Selected crystals that contain bromine: calculated volume per atom and Poisson's ratio

Values of volume per atom and Poisson's ratio are given for 7 crystals that contain bromine. They were obtained from PBE+D3(BJ) calculations run in SIESTA. Mean atomic masses are derived from the formulas, not from the calculations.

```
crystal	volume per atom (Å³)	mean atomic mass (u)	Poisson's ratio
LiBr (wurtzite)	24.528	43.42	0.3823
LiBr (rock salt)	19.797	43.42	0.2047
LiBr (NiAs type)	19.760	43.42	0.2257
LiBr (zinc blende)	24.507	43.42	0.3765
Li2CuBr3 (P-3m1)	19.469	52.86	0.2890
KBr (rock salt)	34.947	59.50	0.2854
KSr2AsBr2 (P-6m2)	33.516	74.84	0.2747
```

No crystal in the table exceeds LiBr (wurtzite) in Poisson's ratio (0.3823), and none falls below LiBr (rock salt) (0.2047). No trend linking Poisson's ratio to volume per atom is evident in the data. Li2CuBr3 and KBr have almost the same Poisson's ratio (0.2890 and 0.2854) but clearly different volume per atom (19.469 Å³ and 34.947 Å³).